This table holds calculated change in volume per atom and distance to the site's neighbours for 7 point defects in crystals that contain zirconium, obtained with MACE-MPA-0 in MACE 0.3.16.

| crystal | crystal structure | defect | change in volume (%) | mean distance to neighbours (Å) |
|---|---|---|---|---|
| MgZrGaRu | F-43m | Ti-doped, cell of 32 atoms | -1.081 | 2.6955 |
| ZrHfN2 | P4/mmm | Mo-doped, cell of 32 atoms | -0.737 | 2.2707 |
| Sr2ZrTiO6 | I4/m | La-doped, cell of 30 atoms | -0.021 | 2.8353 |
| ZrCuSi2 | P4/nmm | Al-doped, cell of 32 atoms | 0.403 | 2.7458 |
| ZrHfO4 | P2_1 | 6.25% N | 0.476 | 2.0868 |
| ZrHfSi2O8 | I-4m2 | Ge-doped, cell of 36 atoms | 1.331 | 1.7437 |
| ZrTiO4 | I-4m2 | Nb-doped, cell of 30 atoms | 1.751 | 2.0452 |

For distance to the site's neighbours, the extremes were La-doped Sr2ZrTiO6 at 2.8353 Å and Ge-doped ZrHfSi2O8 at 1.7437 Å. A larger change in volume per atom tended to go with a smaller distance to the site's neighbours. A counterexample was La-doped Sr2ZrTiO6 compared with Ti-doped MgZrGaRu. Its change in volume per atom of -0.021 % exceeded the -1.081 % of Ti-doped MgZrGaRu, but its distance to the site's neighbours of 2.8353 Å was larger than the 2.6955 Å of Ti-doped MgZrGaRu. A further exception appeared when Al-doped ZrCuSi2 was compared with Mo-doped ZrHfN2. Despite the larger change in volume per atom of Al-doped ZrCuSi2 (0.403 %, against -0.737 % for Mo-doped ZrHfN2), the distance to the site's neighbours of Al-doped ZrCuSi2 came out larger: 2.7458 Å for Al-doped ZrCuSi2 and 2.2707 Å for Mo-doped ZrHfN2. Taken as a group, the 3 crystals that contain hafnium averaged 2.0337 Å in distance to the site's neighbours, the remaining ones 2.5804 Å.